# A table of volume per atom and elastic constant C44 for crystals of space group P3m1

Calculated volume per atom and elastic constant C44 are given for 13 crystals of space group P3m1, using PBEsol as implemented in the unnamed code.

| crystal | volume per atom (Å³) | C44 (GPa) |
|---|---|---|
| TaV2CN2 | 9.378 | 198.0 |
| HfMoPC | 13.422 | 122.8 |
| Al3CuPt | 15.335 | 73.3 |
| AlGaIn4N6 | 13.930 | 53.5 |
| AlIn5N6 | 14.630 | 50.6 |
| TiMoSi | 15.526 | 48.6 |
| Si3Ge | 20.607 | 45.9 |
| Ga2AsN | 16.577 | 43.2 |
| AlCuAg2 | 15.079 | 37.7 |
| AlGaInP3 | 21.924 | 36.8 |
| Al6GaBAs8 | 21.691 | 32.5 |
| GaIn2As3 | 26.358 | 26.5 |
| GaIn3As4 | 26.824 | 23.1 |

The data show a tendency for elastic constant C44 to be lower where volume per atom is larger. This does not hold for Al3CuPt and AlIn5N6: Al3CuPt has the larger volume per atom (15.335 Å³ against 14.630 Å³), but its elastic constant C44 is higher (73.3 GPa against 50.6 GPa).

With 198.0 GPa, the elastic constant C44 of TaV2CN2 is the highest in the set. At the other end, GaIn3As4 has 23.1 GPa. Crystals that contain gallium (6 in total) have a mean elastic constant C44 of 35.9 GPa, against 82.4 GPa for the others.